Crystals of four elements: elastic constant C12, minimum optical phonon frequency and maximum zone-centre phonon frequency without LO shift

In this experiment the elastic constant C12, minimum optical phonon frequency and maximum zone-centre phonon frequency without LO shift of 7 crystals of four elements were computed with PET-MAD-S 1.6+D3(BJ), and UPET was used for all runs. The table collects the results.

| crystal | structure | C12 (GPa) | min. optical phonon at Γ (cm⁻¹) | max. phonon at Γ, no LO shift (cm⁻¹) |
|---|---|---|---|---|
| TiSn4Se2S8 | P3m1 | 39 | 15 | 368 |
| Ga7InTe3Se5 | P3m1 | 22 | 12 | 306 |
| Ba2TiPbO6 | Fm-3m | 83 | 79 | 742 |
| Mg2SiSnN4 | I-4 | 102 | 237 | 794 |
| Al3Ga3WO12 | R3 | 146 | 155 | 892 |
| LiTiAlPd | F-43m | 95 | 208 | 435 |
| W2Mo2TeSe7 | P3m1 | 30 | 11 | 352 |

In most pairs of crystals, the one with the higher minimum optical phonon frequency also has the higher elastic constant C12. Ga7InTe3Se5 and W2Mo2TeSe7 go against this tendency: Ga7InTe3Se5 has the higher minimum optical phonon frequency (12 cm⁻¹ against 11 cm⁻¹), yet its elastic constant C12 is lower, 22 GPa against 30 GPa.